### Crystals of four elements: calculated Young's modulus, minimum optical phonon frequency and bulk modulus

Here we present Young's modulus, minimum optical phonon frequency and bulk modulus for 17 crystals of four elements, all calculated with PET-OMat-S in UPET.

```
crystal	Young's modulus (GPa)	min. optical phonon at Γ (cm⁻¹)	bulk modulus (GPa)
RbYV2O6 (P4/mmm)	223.90	-177.38	166
HfNb2WO8 (C2/m)	202.21	-65.11	210
CrOsW2O12 (Imm2)	239.64	34.58	145
CdSnSbP (R3m)	43.79	41.87	37
AlGa4As2P3 (R3m)	108.72	46.04	70
Y2MgTiS6 (P-6m2)	52.22	46.24	59
AlFe6SbN2 (Fm-3m)	214.57	47.83	98
ZrTaAlC (P6_3mc)	244.91	59.64	148
B3BiSbAs (P3m1)	178.48	68.80	97
Ti2Al9Ni2Cu2 (P3m1)	138.45	70.65	104
TiTa4NbC6 (P3m1)	444.71	71.62	298
LiTlCuAu (F-43m)	47.39	73.40	65
BaTiH2Se2 (Pmm2)	98.22	79.08	65
NiIr3Si2Ge2 (Pm)	178.68	84.62	173
MgNbVO6 (Cm)	95.73	89.81	91
Hf2TaNbC4 (C2/m)	447.15	119.36	263
CoNi2PtB4 (Pm)	247.27	128.82	268
```

The minimum optical phonon frequency does not follow the bulk modulus in any obvious way here. In this set, the minimum optical phonon frequency spans -177.38 cm⁻¹ (RbYV2O6) to 128.82 cm⁻¹ (CoNi2PtB4).

Following common practice, imaginary phonon frequencies appear as negative numbers in the table. Their presence means the structure, as given, is not stable.